### Volume per atom and formation energy of crystals that contain indium

Using GPAW 26.7.0, I obtained the volume per atom and formation energy of 11 crystals that contain indium at the r2SCAN level. These calculated values are listed in the table. I obtained the mean atomic mass from the chemical formula alone, not from the calculations.

| crystal | structure | volume per atom (Å³) | mean atomic mass (u) | formation energy (eV/atom) |
|---|---|---|---|---|
| Nb3In | Pm-3n | 18.7 | 98 | -0.0627 |
| In2SiGeO7 | C2/m | 12.5 | 40 | -2.1367 |
| InTe | I4/mcm | 33.0 | 121 | -0.3832 |
| Rb2InCuCl6 | Fm-3m | 25.7 | 56 | -1.6110 |
| AlIn2AsP2 | P3m1 | 24.7 | 66 | -0.4757 |
| In2AsP | R3m | 27.0 | 84 | -0.3867 |
| Zn2Al3InO8 | R-3m | 10.3 | 32 | -2.5381 |
| GaIn5Sb6 | P-4m2 | 33.8 | 115 | -0.2332 |
| In6Sb5As | P3m1 | 33.8 | 114 | -0.2619 |
| Nb6InSn | Pm-3 | 18.7 | 99 | -0.1435 |
| Nb6InPb | Pm-3 | 18.9 | 110 | -0.0265 |

I observe a general tendency for the volume per atom to be larger in crystals whose mean atomic mass is higher, with some exceptions. The trend breaks down for Nb6InSn relative to Rb2InCuCl6. Its mean atomic mass is higher, at 99 u against 56 u, but its volume per atom is smaller, at 18.7 Å³ against 25.7 Å³.